Each of the 7 films that contain silicon in the table was calculated with PBEsol in Quantum ESPRESSO, and the rows give the resulting minimum direct gap, electron affinity and ionisation energy.

```
crystal	crystal structure	film	minimum direct gap (eV)	electron affinity (eV)	ionisation energy (eV)
SiGeO4(010)	P2_1/c	4.3 Å	3.2	5.5	8.694
SiGe3(10-11)	R-3m	3.4 Å, H-capped	2.0	3.1	5.147
MgSiN2(11-20)	R3m	4.6 Å	1.4	3.8	5.077
Si3Ge(11-20)	R3m	7.8 Å, H-capped	1.1	3.5	4.634
SiGeSn(100)	C2/m	6.2 Å, H-capped	1.0	3.7	4.679
Si3Sn(010)	Fmm2	9.6 Å, H-capped	0.9	3.8	4.505
Cd2Si2AsP3(11-20)	–	8 Å, As at the surface	0.7	4.6	5.042
```

- Crystals with a larger minimum direct gap tend to have a higher ionisation energy as well.
- The tendency does not hold for Si3Ge(11-20) compared with Cd2Si2AsP3(11-20). With 1.1 eV its minimum direct gap is larger than the 0.7 eV of Cd2Si2AsP3(11-20), while its ionisation energy of 4.634 eV is lower than 5.042 eV.
- The largest minimum direct gap in this set belongs to SiGeO4(010) (3.2 eV) and the smallest to Cd2Si2AsP3(11-20) (0.7 eV).